### Films with (10-10) faces: surface energy, density of states near the Fermi level and mean nearest-neighbour distance

Each row gives one of 14 films with (10-10) faces. The columns hold the surface energy, density of states near the Fermi level and mean nearest-neighbour distance, as calculated with PBEsol in Quantum ESPRESSO.

```
crystal,crystal structure,film,surface energy (J/m²),DOS within 0.2 eV of the Fermi level (states/eV per atom),mean nearest-neighbour distance (Å)
Nb2CN(10-10),R-3m,5.4 Å,2.9,0.5,2.02
TaCrC2(10-10),R-3m,3.6 Å,2.7,0.6,2.02
La(10-10),hcp,12.7 Å,0.8,1.8,3.59
Ir(10-10),hcp,11.8 Å,2.7,1.4,2.66
In3Ag2(10-10),P-3m1,12.2 Å,0.8,0.5,2.81
Pt2Si(10-10),P-62m,11.2 Å,1.8,0.3,2.40
ZnAu(10-10),NiAs type,6.8 Å,0.7,0.3,2.54
TiTaC2(10-10),R-3m,4.5 Å,4.5,0.7,2.03
Ti2CO(10-10),R-3m,5.2 Å,3.2,0.6,1.95
NbMoAs2(10-10),P-3m1,5.8 Å,1.5,0.9,2.57
Ti2CrN3(10-10),P-3m1,10.3 Å,2.8,0.4,1.96
MoN(10-10),P6_3/mmc,4.9 Å,2.2,0.5,2.07
AlCu(10-10),R-3m,4.8 Å,1.2,0.4,2.46
TaN(10-10),P-62m,12.0 Å,3.0,0.3,2.07
```

- The mean nearest-neighbour distance ranges from 1.95 Å for Ti2CO(10-10) to 3.59 Å for La(10-10).
- Where the mean nearest-neighbour distance is larger, the surface energy is mostly lower.
- Ir(10-10) has a larger mean nearest-neighbour distance than AlCu(10-10), at 2.66 Å against 2.46 Å. Yet its surface energy is higher, at 2.7 J/m² against 1.2 J/m².